# Calculated values: maximum atomic spin moment, density of states near the Fermi level and defect formation energy of iron vacancies

Listed here are the maximum atomic spin moment, density of states near the Fermi level and defect formation energy of 17 iron vacancies. Each value was computed with PBE in VASP.

| crystal | crystal structure | defect | max. spin moment of an atom (μB) | DOS within 0.4 eV of the Fermi level (states/eV per atom) | defect formation energy (eV) |
|---|---|---|---|---|---|
| FeSb3 | Im-3 | Fe vacancy, cell of 31 atoms | 1.01 | 0.722 | 1.2 |
| Fe3Ni2 | C2/m | Fe vacancy (next to 8 Fe and 4 Ni), cell of 29 atoms | 2.69 | 0.979 | 1.7 |
| FeCoNi | P3m1 | Fe vacancy, cell of 26 atoms | 2.61 | 1.202 | 1.5 |
| FeTe | NiAs type | Fe vacancy, cell of 31 atoms | 2.25 | 0.978 | -0.4 |
| FeCo | R-3m | Fe vacancy, cell of 31 atoms | 2.58 | 1.153 | 1.6 |
| FeB | Pnma | Fe vacancy, cell of 31 atoms | 1.55 | 0.738 | 1.6 |
| Fe3CoB2 | Fmm2 | Fe vacancy (next to 4 B, 4 Co and 7 Fe), cell of 35 atoms | 2.26 | 0.798 | 1.9 |
| AlFe3 | Fm-3m | Fe vacancy (next to 4 Al and 4 Fe), cell of 31 atoms | 2.40 | 0.945 | 0.9 |
| ZrFe2 | cubic Laves | Fe vacancy, cell of 23 atoms | 1.87 | 0.961 | 2.7 |
| FeNi | R-3m | Fe vacancy, cell of 31 atoms | 2.60 | 1.113 | 1.7 |
| Fe7Co | Im-3m | Fe vacancy (next to 8 Fe), cell of 31 atoms | 2.61 | 0.823 | 2.1 |
| HfFe2 | cubic Laves | Fe vacancy, cell of 23 atoms | 1.86 | 0.905 | 3.0 |
| FeHgPt2 | P4/mmm | Fe vacancy, cell of 31 atoms | 3.10 | 0.648 | 1.6 |
| ScFeGe | P-62m | Fe vacancy, cell of 26 atoms | 2.04 | 0.872 | 0.9 |
| FeCo4 | I4/mmm | Fe vacancy, cell of 24 atoms | 2.67 | 1.119 | 1.8 |
| AlFe2Co | P4/mmm | Fe vacancy, cell of 31 atoms | 2.48 | 0.893 | 1.7 |
| LuVFeO4 | R3m | Fe vacancy, cell of 27 atoms | 3.65 | 0.632 | -0.6 |

No clear link between density of states near the Fermi level and defect formation energy appears in these data. The Fe vacancy in HfFe2 has the highest defect formation energy in the table, 3.0 eV. The Fe vacancy in LuVFeO4 has the lowest defect formation energy, -0.6 eV.

The defects carry no charge. Atoms are exchanged with the pure elements in the energies given.